Computed distance to the site's neighbours and change in volume per atom for a set of point defects in crystals that contain ruthenium

Here you find 6 point defects in crystals that contain ruthenium with their distance to the site's neighbours and change in volume per atom, each calculated with PBEsol in the unnamed code.

```
crystal	crystal structure	defect	mean distance to neighbours (Å)	change in volume (%)
KLaRu2O6	Amm2	Sb-doped, cell of 30 atoms	2.0263	1.8
Ru7Mo	Cmm2	Ta-doped, cell of 32 atoms	2.7050	0.5
CaRuO3	P6_322	Na-doped, cell of 30 atoms	2.4027	0.4
KLaRuO4	I4mm	5% N, +3% biaxial strain in the (001) plane	1.7338	0.2
Al6Co3NiRu2	Pmmm	Ga-doped, cell of 24 atoms	2.6641	0.1
TiRu	CsCl type	Mn-doped, cell of 32 atoms	2.5986	-0.6
```

Knowing the distance to the site's neighbours of a crystal here tells you little about its change in volume per atom. The mean distance to the site's neighbours is 2.0543 Å for the 3 crystals that contain oxygen and 2.6559 Å for the rest.